### Band gaps of crystals of four elements

The table lists the band gaps of 20 crystals of four elements. The values were calculated with DD-r2SCANH in VASP. The geometries come from an earlier relaxation with r2SCAN. The mean atomic mass comes from the formula alone, not from the calculations.

| crystal | mean atomic mass (u) | band gap (eV) |
|---|---|---|
| Ca2HgC3N6 (C2/m) | 33.4 | 3.5 |
| HgSn2C3N6 (C2/m) | 46.5 | 2.7 |
| Mg2HgC3N6 (C2/m) | 30.8 | 3.3 |
| BaMg2AsP (P3m1) | 58.4 | 1.9 |
| K2TaNbO6 (Cm) | 44.8 | 4.2 |
| Y2ScAg3O6 (C2/m) | 53.5 | 4.4 |
| Ba2ZrTiO6 (P4/mmm) | 51.0 | 3.7 |
| Mg2ZrTiO6 (P4/mmm) | 28.4 | 2.5 |
| AlAgSiSe4 (I-4) | 68.4 | 3.3 |
| Ti2SnPbO6 (I4mm) | 51.8 | 2.6 |
| Ba2ZrTiO6 (Fm-3m) | 51.0 | 4.5 |
| ZnCd2C3N6 (C2/m) | 34.2 | 4.5 |
| Sc2AlInN4 (Cmmm) | 36.0 | 2.0 |
| ZrTiPb2O6 (P4/mmm) | 64.9 | 3.0 |
| CaMg2AsP (P3m1) | 38.9 | 2.3 |
| LaLuAl2O6 (P4/mmm) | 46.4 | 5.4 |
| HfSnPb2O6 (P4/mmm) | 80.8 | 4.0 |
| Ca2CdSe2F2 (P-4m2) | 55.5 | 3.8 |
| InCu2BTe4 (I-4) | 95.4 | 1.4 |
| YScV2O8 (I-4) | 30.3 | 4.6 |

In this table, the mean atomic mass and the band gap show no clear relation.